Calculations with PBEsol in GPAW 26.7.0 yield the electron affinity, surface energy, mean nearest-neighbour distance and band gap of 8 films that contain calcium, which the table collects.

| crystal | crystal structure | film | electron affinity (eV) | surface energy (J/m²) | mean nearest-neighbour distance (Å) | band gap (eV) |
|---|---|---|---|---|---|---|
| BaCaZr2O6(100) | Imm2 | 8.8 Å | 2.410 | 1.200 | 2.100 | 3.5 |
| Ba2CaMoO6(110) | Fm-3m | 8.8 Å | 3.280 | 0.962 | 2.109 | 1.9 |
| SrCa2F6(100) | I4/mmm | 7.8 Å | 1.007 | 0.588 | 2.307 | 5.7 |
| CaF2(111) | fluorite | 15.7 Å | 1.260 | 0.416 | 2.342 | 6.8 |
| Ca3AsN(001) | Pnma | 10.0 Å | 1.595 | 0.865 | 2.452 | 0.5 |
| Ca2Ge2Te3Se3(010) | Cm | 4.8 Å | 3.729 | 0.246 | 2.629 | 1.3 |
| CaGe2(11-20) | P6_3mc | 8.0 Å | 3.814 | 0.938 | 2.639 | 0.4 |
| Ca4SiGe(101) | P4/mmm | 12.3 Å | 2.232 | 0.536 | 3.072 | 0.6 |

With 6.8 eV, CaF2(111) has the largest band gap of all, while the band gap of CaGe2(11-20), 0.4 eV, is the smallest in the table. A larger band gap is, for the most part, accompanied by a smaller mean nearest-neighbour distance. CaF2(111) and BaCaZr2O6(100) depart from this pattern. The band gap is larger for CaF2(111) (6.8 eV) than for BaCaZr2O6(100) (3.5 eV), yet the mean nearest-neighbour distance of CaF2(111), at 2.342 Å, is larger than the 2.100 Å found for BaCaZr2O6(100). The mean band gap is 0.8 eV for the 3 crystals that contain germanium and 3.7 eV for the others.